Calculations with PBE in the unnamed code gave the volume per atom and density of 10 elemental crystals. The table below shows the results.

| crystal | volume per atom (Å³) | density (g/cm³) |
|---|---|---|
| K (Im-3m) | 94.12 | 0.690 |
| Ca (P4/mbm) | 49.95 | 1.332 |
| La (bcc) | 37.82 | 6.099 |
| I (bcc) | 35.86 | 5.876 |
| Yb (bcc) | 34.67 | 8.287 |
| Sb (P3_121) | 30.10 | 6.717 |
| Ge (Cccm) | 26.31 | 4.584 |
| Ge (bcc) | 19.16 | 6.295 |
| Os (I4/mcm) | 15.54 | 20.330 |
| Mn (Pm-3n) | 10.80 | 8.448 |

- The volume per atom ranges from 10.80 Å³ for Mn to 94.12 Å³ for K.
- The table shows a tendency. The higher the density, the smaller the volume per atom, in most cases.
- Compare La and Ge (Cccm). The density is 6.099 g/cm³ for La and 4.584 g/cm³ for Ge (Cccm). The volume per atom is 37.82 Å³ for La and 26.31 Å³ for Ge (Cccm). So La has the higher density but the larger volume per atom.
- The higher density of La compared with Ge (Cccm) comes from heavier atoms. The mean atomic mass is 139 u for La and 73 u for Ge (Cccm). This outweighs the larger volume per atom of La.
- An additional exception involves Yb and Ge (bcc). Yb has a higher density, with 8.287 g/cm³ against 6.295 g/cm³ for Ge (bcc). Its volume per atom of 34.67 Å³ is nevertheless larger than the 19.16 Å³ of Ge (bcc).
- The density of Yb exceeds that of Ge (bcc), even though Yb has the larger volume per atom. This follows from the mean atomic mass. For Yb it is 173 u, and for Ge (bcc) it is 73 u. The higher mass more than makes up for the larger volume.